Crystals that contain tantalum compared by formation energies

Below are 16 crystals that contain tantalum. Their formation energies were calculated using PBE as implemented in VASP. Unlike the other columns, the mean atomic mass comes straight from the formula rather than from the calculations.

| crystal | structure | formation energy (eV/atom) | mean atomic mass (u) |
|---|---|---|---|
| TaGaGeC | P3m1 | 0.245 | 84 |
| Ta2NbSi3C6 | P3m1 | 0.021 | 51 |
| TiTaSiC3 | C222 | 0.005 | 49 |
| TaCrMoC3 | P3m1 | −0.135 | 61 |
| Ta2CrFe3 | Cmcm | −0.189 | 97 |
| TiTaCo6 | P-6m2 | −0.223 | 73 |
| Ta2NbAl9 | C2/m | −0.359 | 58 |
| ZrHf4Ta3Si8 | Pmm2 | −0.368 | 98 |
| Ta5VC6 | P-3m1 | −0.603 | 86 |
| TaBiSb2O10 | Pm | −1.429 | 57 |
| TaInO4 | Cmc2_1 | −2.245 | 60 |
| LaTaPb2O6 | R-3 | −2.339 | 83 |
| RbTaO3 | R3m | −2.580 | 63 |
| HfTa3O8 | Immm | −2.779 | 71 |
| ZrTaF6 | Fm-3m | −2.862 | 48 |
| Ca2TiTaO6 | P4/mmm | −2.989 | 40 |

The values give no clear sign that mean atomic mass and formation energy are connected in this set. Of these crystals, TaGaGeC has the highest formation energy, at 0.245 eV/atom, whilst Ca2TiTaO6 has the lowest formation energy, at −2.989 eV/atom.